The minimum direct gap, mean nearest-neighbour distance, formation energy and density of selected crystals of space group P-6m2, as calculated

This data set lists the minimum direct gap, mean nearest-neighbour distance, formation energy and density of 7 crystals of space group P-6m2, all calculated with vdW-DF-cx in SIESTA 5.4.2.

```
crystal    minimum direct gap (eV)  mean nearest-neighbour distance (Å)  formation energy (eV/atom)  density (g/cm³)
WMoTe4                         0.9                                 2.74                      -0.129              8.7
GaInTe2                        0.3                                 2.71                      -0.299              5.5
GaInSe2                        0.4                                 2.57                      -0.530              5.2
GaInS2                         1.0                                 2.46                      -0.736              4.3
W3MoS8                         1.5                                 2.42                      -1.052              7.1
Sc3GaN4                        1.2                                 2.10                      -1.789              4.2
Al2CuAgO4                      1.9                                 1.93                      -2.128              5.6
```

The minimum direct gap is largest for Al2CuAgO4, with 1.9 eV, and smallest for GaInTe2, with 0.3 eV. The mean nearest-neighbour distances and minimum direct gaps in the table broadly move in opposite directions, so that a crystal with a larger mean nearest-neighbour distance usually has a smaller minimum direct gap. One departure from this trend is WMoTe4: its mean nearest-neighbour distance of 2.74 Å is larger than that of GaInTe2 (2.71 Å), yet its minimum direct gap, 0.9 eV, is larger than the 0.3 eV of GaInTe2. Averaged over the 3 crystals that contain indium, the minimum direct gap is 0.6 eV. For the remaining crystals the mean is 1.4 eV. In the series GaInS2 1.0 eV, GaInSe2 0.4 eV, GaInTe2 0.3 eV, where only one element changes as it moves down its group, the minimum direct gap falls at every step.